**Computed Debye temperature and Poisson's ratio of selected crystals of space group P6/mmm**

This table reports calculated Debye temperature and Poisson's ratio for 13 crystals of space group P6/mmm. The calculations used PET-OMAD-S in UPET 0.3.1.

\begin{tabular}{lrr}
\hline
crystal & elastic Debye temperature (K) & Poisson's ratio \\
\hline
InNi & 304 & 0.32 \\
SrGa2Ir3 & 316 & 0.30 \\
LiPt5 & 298 & 0.31 \\
VB2 & 1111 & 0.18 \\
WO3 & 557 & 0.24 \\
NaHg2 & 127 & 0.33 \\
SrGa2 & 262 & 0.22 \\
Hf3NbB8 & 686 & 0.16 \\
ZrNbB4 & 847 & 0.16 \\
LaRu3B2 & 404 & 0.33 \\
WSe3 & 234 & 0.31 \\
WS3 & 329 & 0.29 \\
MgTi3B8 & 1161 & 0.11 \\
\hline
\end{tabular}

The Debye temperature ranges from 127 K for NaHg2 to 1161 K for MgTi3B8. The data show a tendency for the Debye temperature to be lower in crystals whose Poisson's ratio is higher. LaRu3B2 and SrGa2 run counter to this trend. The Poisson's ratio is 0.33 for LaRu3B2 and 0.22 for SrGa2, whereas the Debye temperature is 404 K and 262 K, so that the Debye temperature of LaRu3B2 is higher despite its higher Poisson's ratio. For WO3 557 K, WS3 329 K, WSe3 234 K, which differ only in one element taken down a group, the Debye temperature falls steadily. The 5 crystals that contain boron have a mean Debye temperature of 842 K, the others one of 303 K.